A table of substitution energy and distance to the site's neighbours for iodine-doped crystals

Below are 9 iodine-doped crystals. For each one the table gives the substitution energy and distance to the site's neighbours, as calculated with rev-vdW-DF2 in Quantum ESPRESSO 7.5.

```json
[
  {"crystal": "WMoTe4", "crystal structure": "P-6m2", "defect": "I-doped, cell of 24 atoms", "substitution energy (eV)": 0.6, "mean distance to neighbours (Å)": 2.7774},
  {"crystal": "TaWS4", "crystal structure": "P-6m2", "defect": "I-doped, cell of 24 atoms", "substitution energy (eV)": 0.6, "mean distance to neighbours (Å)": 2.8346},
  {"crystal": "W2Se3S", "crystal structure": "P3m1", "defect": "I-doped, cell of 24 atoms", "substitution energy (eV)": 1.8, "mean distance to neighbours (Å)": 2.7800},
  {"crystal": "Sc2Ge2Te5", "crystal structure": "P-3m1", "defect": "I-doped, cell of 36 atoms", "substitution energy (eV)": 0.6, "mean distance to neighbours (Å)": 3.1029},
  {"crystal": "TiMoTe4", "crystal structure": "P-6m2", "defect": "I-doped, cell of 24 atoms", "substitution energy (eV)": 0.1, "mean distance to neighbours (Å)": 2.7678},
  {"crystal": "ZrHfS4", "crystal structure": "P-3m1", "defect": "I-doped, cell of 24 atoms", "substitution energy (eV)": 0.7, "mean distance to neighbours (Å)": 2.9584},
  {"crystal": "Ge2Sb2Te5", "crystal structure": "P-3m1", "defect": "I-doped, cell of 36 atoms", "substitution energy (eV)": 0.0, "mean distance to neighbours (Å)": 3.1490},
  {"crystal": "NbMoSe2S2", "crystal structure": "P3m1", "defect": "I-doped, cell of 24 atoms", "substitution energy (eV)": 0.0, "mean distance to neighbours (Å)": 2.8258},
  {"crystal": "MoTe2", "crystal structure": "P6_3/mmc", "defect": "I-doped, cell of 24 atoms", "substitution energy (eV)": 0.6, "mean distance to neighbours (Å)": 2.7699}
]
```

At the top end of the distance to the site's neighbours range sits I-doped Ge2Sb2Te5 with 3.1490 Å, and at the bottom end sits I-doped TiMoTe4 with 2.7678 Å. No clear pattern connects substitution energy with distance to the site's neighbours across the table. A mean distance to the site's neighbours of 2.7852 Å applies to the 4 crystals that contain molybdenum, against 2.9650 Å for all other entries.

All defects are neutral, and their energies refer to atoms exchanged with the pure elements.